### Crystals of two elements: volume per atom and density

Given below are volume per atom and density of 9 crystals of two elements, as calculated with RPBE+D3 using GPAW 26.7.0. Mean atomic masses are taken from the formulas, not from the calculations.

| crystal | structure | mean atomic mass (u) | volume per atom (Å³) | density (g/cm³) |
|---|---|---|---|---|
| SiC | P6_3mc | 20 | 10.50 | 3.17 |
| SiC | wurtzite | 20 | 10.52 | 3.16 |
| GaN | wurtzite | 42 | 12.09 | 5.75 |
| ZnO | wurtzite | 41 | 12.53 | 5.39 |
| FePt | P4/mmm | 125 | 14.00 | 14.88 |
| TiAu | WC type | 122 | 17.17 | 11.84 |
| TaS2 | CdI2 type | 82 | 19.43 | 6.98 |
| PtSe2 | CdI2 type | 118 | 19.99 | 9.78 |
| CdSe | wurtzite | 96 | 29.05 | 5.47 |

At 14.88 g/cm³, the density of FePt is the highest in the table. The lowest is that of SiC (wurtzite), at 3.16 g/cm³. Where the mean atomic mass is higher, the density is usually higher as well.

Against this trend, the density of CdSe (5.47 g/cm³) is lower than that of GaN (5.75 g/cm³), even though the mean atomic mass of CdSe (96 u) is higher than that of GaN (42 u). CdSe has the heavier atoms but is still less dense than GaN. Its atoms take up more room (29.05 Å³ against 12.09 Å³ per atom), and density is mean atomic mass over volume per atom. That explains the difference.